The table below lists the minimum direct gaps of 11 crystals that contain boron, calculated with PBEsol in SIESTA 5.4.2. The crystal structures used in these calculations had previously been relaxed with r2SCAN. The column with the mean atomic mass is derived from the formula and not from any calculation.

| crystal | structure | mean atomic mass (u) | minimum direct gap (eV) |
|---|---|---|---|
| B7P2N5 | I-4m2 | 14.8 | 1.03 |
| AlB2N3 | P3m1 | 15.1 | 4.17 |
| B5As2P3 | Imm2 | 29.7 | 1.27 |
| B2AsP | R3m | 31.9 | 2.69 |
| K2InBO4 | F-43m | 33.5 | 1.99 |
| Al3B2As2P3 | R3m | 34.5 | 0.67 |
| B7Sb2As2P3 | R3m | 40.1 | 1.40 |
| In3BN4 | Pm | 51.4 | 0.23 |
| B2SbAs | R3m | 54.6 | 1.24 |
| Ga3B2As5 | R3m | 60.5 | 0.19 |
| AlB3Sb4 | Amm2 | 68.3 | 0.21 |

The largest minimum direct gap in the table belongs to AlB2N3 (4.17 eV), the smallest to Ga3B2As5 (0.19 eV). The table shows a tendency for the mean atomic mass to be lower in crystals whose minimum direct gap is larger. The trend does not hold for K2InBO4 and B7P2N5. Although the minimum direct gap of K2InBO4 is larger, at 1.99 eV compared with 1.03 eV, its mean atomic mass is higher: 33.5 u against 14.8 u.